Crystals that contain gallium: formation energy, mean nearest-neighbour distance and density of states near the Fermi level

This table holds calculated formation energy, mean nearest-neighbour distance and density of states near the Fermi level for 16 crystals that contain gallium. The method was SCAN, and the program was VASP 6.6.1.

| crystal | formation energy (eV/atom) | mean nearest-neighbour distance (Å) | DOS within 0.2 eV of the Fermi level (states/eV per atom) |
|---|---|---|---|
| Cr3GaO (Pm-3m) | -0.2413 | 2.055 | 0.68 |
| Ga2PN (P3m1) | -0.2497 | 2.068 | 0.06 |
| Ga2AsN (P3m1) | -0.1104 | 2.091 | 0.12 |
| GaInSbN (R3m) | 0.0766 | 2.186 | 0.20 |
| GaInSbN (P3m1) | 0.0786 | 2.188 | 0.18 |
| Sc3Al3Ga2Ir (P-62m) | -0.9296 | 2.649 | 0.35 |
| Sc3Al3Ga2Ru (P-62m) | -0.7649 | 2.649 | 0.49 |
| Sc3Al3Ga2Pt (P-62m) | -1.0125 | 2.660 | 0.25 |
| Ta2Ga (P6_3/mmc) | -0.1763 | 2.666 | 0.68 |
| GaInS2 (P4/mmm) | -0.4392 | 2.703 | 0.33 |
| SrGa2Au3 (P6/mmm) | -0.5917 | 2.746 | 0.39 |
| AlGaBi2 (P3m1) | 0.0385 | 2.748 | 0.04 |
| GaInBi2 (P3m1) | -0.0082 | 2.794 | 0.10 |
| GaPb (I-4m2) | 0.1814 | 2.919 | 0.51 |
| GaInTe2 (P4/mmm) | -0.2248 | 2.993 | 0.41 |
| KGaHg2 (F-43m) | -0.0234 | 3.224 | 0.44 |

The formation energy is highest for GaPb and lowest for Sc3Al3Ga2Pt. The two values are 0.1814 eV/atom and -1.0125 eV/atom. Plotted against the mean nearest-neighbour distance, the formation energy shows no clear pattern. Mean formation energy: -0.9023 eV/atom for the 3 crystals that contain scandium, -0.1300 eV/atom for the others. Sc3Al3Ga2Ru and Ta2Ga nearly match in mean nearest-neighbour distance (2.649 Å, 2.666 Å). In formation energy they are well apart (-0.7649 eV/atom, -0.1763 eV/atom).